**Density, minimum direct gap and mean nearest-neighbour distance of crystals of space group P6_3/mmc**

For 10 crystals of space group P6_3/mmc I have computed the density, minimum direct gap and mean nearest-neighbour distance with r2SCAN+D3(BJ), using VASP. The results are collected in the table below. Unlike the other columns, the mean atomic mass requires no calculation of the kind described here, since it is fixed by the formula.

| crystal | density (g/cm³) | mean atomic mass (u) | minimum direct gap (eV) | mean nearest-neighbour distance (Å) |
|---|---|---|---|---|
| CsBr | 2.97 | 106.4 | 4.7 | 3.56 |
| AgCl | 4.82 | 71.7 | 1.8 | 2.59 |
| GaTe | 5.39 | 98.7 | 1.1 | 2.55 |
| MoSe2 | 6.87 | 84.6 | 1.5 | 2.53 |
| InS | 4.61 | 73.4 | 1.3 | 2.52 |
| GaInS3 | 4.47 | 56.1 | 0.4 | 2.45 |
| MoS2 | 4.96 | 53.4 | 1.8 | 2.40 |
| GaInO3 | 6.72 | 46.5 | 2.5 | 1.99 |
| SiC | 2.06 | 20.0 | 2.0 | 1.77 |
| ScHO2 | 3.24 | 19.5 | 4.7 | 1.43 |

A larger mean nearest-neighbour distance goes, in most cases, with a higher mean atomic mass. A counterexample: AgCl (mean nearest-neighbour distance 2.59 Å, mean atomic mass 71.7 u) and MoSe2 (mean nearest-neighbour distance 2.53 Å, mean atomic mass 84.6 u). The mean nearest-neighbour distance of AgCl is larger, yet its mean atomic mass is lower. Of the crystals in the table, CsBr has the largest mean nearest-neighbour distance, 3.56 Å, and ScHO2 the smallest, 1.43 Å.